### Minimum direct gap, energy above the bulk and electron affinity across a set of sheets that contain antimony

Here are 6 sheets that contain antimony with their minimum direct gap, energy above the bulk and electron affinity. Every value comes from an HSE06+D3 calculation in VASP.

```
crystal           form  minimum direct gap (eV)  energy above the bulk (J/m²)  electron affinity (eV)
SiSbTe3       2 layers                    1.517                          0.21                     3.8
InSbS     single layer                    2.588                          0.21                     3.2
GeSbTe3       2 layers                    1.191                          0.22                     4.1
Sb2Te2Se      2 layers                    0.760                          0.25                     4.4
SbSe2         4 layers                    1.608                          0.30                     3.8
SbS2          4 layers                    1.725                          0.40                     3.4
```

InSbS has the largest minimum direct gap in the table, 2.588 eV, while Sb2Te2Se has the smallest, 0.760 eV. Minimum direct gap and electron affinity roughly move against each other: where the minimum direct gap is larger, the electron affinity is mostly smaller. For the 3 crystals that contain tellurium, the mean minimum direct gap comes to 1.156 eV. The others average 1.974 eV.